This table holds the change in volume per atom and distance to the site's neighbours of 9 point defects in crystals that contain silicon. All values were computed in UPET 0.3.1 at the PET-MAD-S 1.6 level.

```
crystal,crystal structure,defect,change in volume (%),mean distance to neighbours (Å)
Si2Ge,Cm,"Sn-doped, cell of 36 atoms",1.4,2.56
Si5Ge7,Cm,20% P,-0.6,2.37
MoSi4C5,R3m,20% N,3.1,2.10
Si3Sn,P2/m,4.17% P,-0.3,2.48
Si4GeSn3,P2,16.7% As,-2.3,2.61
NbSiC2,P3m1,25% N,-2.7,2.04
MoSiGe,Pmn2_1,25% W,0.0,2.63
Si3Ge2Sn2C3,P3m1,25% Al,0.1,2.45
Si3GeC2,I-4m2,"B-doped, cell of 30 atoms",1.3,1.98
```

No crystal here has a change in volume per atom above that of MoSi4C5 with 20% N, which is 3.1 %, and none has one below that of NbSiC2 with 25% N, which is −2.7 %. There is no clear connection here between the change in volume per atom and the distance to the site's neighbours.